# Notes on point defects in crystals that contain gallium: maximum atomic spin moment and maximum gap near the Fermi level

This table gives the maximum atomic spin moment and maximum gap near the Fermi level of 9 point defects in crystals that contain gallium. The values are results of calculations with LDA in VASP. The structures used here come from an earlier relaxation with PBE.

```json
[
  {"crystal": "ScAlGa2O6", "crystal structure": "Cm", "defect": "Ga vacancy (site 2 of 2), cell of 29 atoms", "max. spin moment of an atom (μB)": 0.494, "max. gap near the Fermi level (eV)": 2.671},
  {"crystal": "Al5GaN6", "crystal structure": "Cm", "defect": "N vacancy (site 6 of 6), cell of 35 atoms", "max. spin moment of an atom (μB)": 0.038, "max. gap near the Fermi level (eV)": 2.505},
  {"crystal": "GaBO3", "crystal structure": "R-3c", "defect": "16.7% N", "max. spin moment of an atom (μB)": 0.540, "max. gap near the Fermi level (eV)": 2.365},
  {"crystal": "ScGa3O6", "crystal structure": "Cm", "defect": "Ga vacancy (site 1 of 3), cell of 29 atoms", "max. spin moment of an atom (μB)": 0.548, "max. gap near the Fermi level (eV)": 2.336},
  {"crystal": "GaBiO3", "crystal structure": "R3c", "defect": "16.7% N", "max. spin moment of an atom (μB)": 0.340, "max. gap near the Fermi level (eV)": 2.122},
  {"crystal": "AlGaO3", "crystal structure": "R-3", "defect": "Pb-doped, cell of 40 atoms", "max. spin moment of an atom (μB)": 0.230, "max. gap near the Fermi level (eV)": 1.682},
  {"crystal": "Sr2VGaO6", "crystal structure": "Fm-3m", "defect": "Ga-on-V antisite, cell of 40 atoms", "max. spin moment of an atom (μB)": 0.000, "max. gap near the Fermi level (eV)": 1.356},
  {"crystal": "Ga2In2SeS3", "crystal structure": "Pm", "defect": "Pb-doped, cell of 32 atoms", "max. spin moment of an atom (μB)": 0.166, "max. gap near the Fermi level (eV)": 0.853},
  {"crystal": "Ga2HgSe4", "crystal structure": "I-4", "defect": "10% Ti", "max. spin moment of an atom (μB)": 0.647, "max. gap near the Fermi level (eV)": 0.816}
]
```

Among these crystals, the maximum atomic spin moment of Ga2HgSe4 with 10% Ti is largest, namely 0.647 μB. That of the Ga-on-V antisite in Sr2VGaO6 is smallest, namely 0.000 μB. No clear connection between the maximum atomic spin moment and the maximum gap near the Fermi level can be seen here.